The table lists the Debye temperature and volume per atom of 6 crystals that contain germanium, calculated with HSE06 in VASP.

```
crystal,elastic Debye temperature (K),volume per atom (Å³)
MgGeAsP (I2_12_12_1),349.5,23.218
CdGeP2 (I-42d),348.2,22.458
SiGe (P6_3mc),480.2,21.299
Nb4Co4SiGe3 (P-43m),517.6,14.765
Nb4Co4Si3Ge (P-43m),556.0,14.470
Hf2SiGeO8 (I-4m2),569.9,11.072
```

Among the crystals listed, MgGeAsP has the largest volume per atom, at 23.218 Å³, and Hf2SiGeO8 the smallest volume per atom, at 11.072 Å³. Crystals with a larger volume per atom generally have a lower Debye temperature. One departure from the trend concerns MgGeAsP and CdGeP2. The volume per atom is 23.218 Å³ for MgGeAsP and 22.458 Å³ for CdGeP2, while the Debye temperature is 349.5 K and 348.2 K respectively, so the Debye temperature of MgGeAsP is higher. Calculations of this kind do not establish whether all of these crystals can be synthesized, and some of them exist only as theoretical structures.